Effective electron mass, mean nearest-neighbour distance and Young's modulus across crystals that contain oxygen

This table brings together 19 crystals that contain oxygen and reports their effective electron mass, mean nearest-neighbour distance and Young's modulus, which we compute with LDA in CP2K.

```
crystal	electron mass (mₑ)	mean nearest-neighbour distance (Å)	Young's modulus (GPa)
Ca3ZnO4 (Pm-3m)	0.2	2.3099	211
La2SnPbO6 (R-3)	0.8	2.1538	110
ZnIn4CdO8 (F-43m)	0.2	2.1124	138
Cd2BiSbO6 (R3)	1.0	2.0933	107
ZnSn3O4 (Pmm2)	0.4	2.0880	55
MgSnO3 (R-3)	0.3	2.0166	217
MgO (wurtzite)	0.3	1.9666	125
ZnO (wurtzite)	0.1	1.9547	111
ScAlSb2O6 (R3m)	0.5	1.9483	119
AlInO3 (R3c)	0.3	1.9200	271
Al2GaInO6 (R3)	0.3	1.8986	274
ScAlO3 (R3c)	3.1	1.8934	277
MgGeO3 (R-3)	0.3	1.8790	270
Y2VAsO8 (I-4m2)	2.0	1.7889	149
AsNO (I2_12_12_1)	0.9	1.7435	65
YScP2O8 (I-4m2)	2.7	1.6489	202
SnSiO4 (F-43m)	0.5	1.6470	70
PNO (I2_12_12_1)	0.9	1.5734	121
SiCO4 (F-43m)	0.8	1.3976	181
```

In this set, the effective electron mass does not follow the Young's modulus in any recognizable way. Of the crystals in the table, 4 contain aluminium. Their mean Young's modulus is 235 GPa, against 142 GPa for the remainder. At the top of the range in Young's modulus stands ScAlO3 with 277 GPa. At the bottom stands ZnSn3O4 with 55 GPa. For Al2GaInO6 the Young's modulus is 274 GPa and for ScAlO3 it is 277 GPa, almost the same, but the effective electron mass reaches 0.3 mₑ and 3.1 mₑ respectively.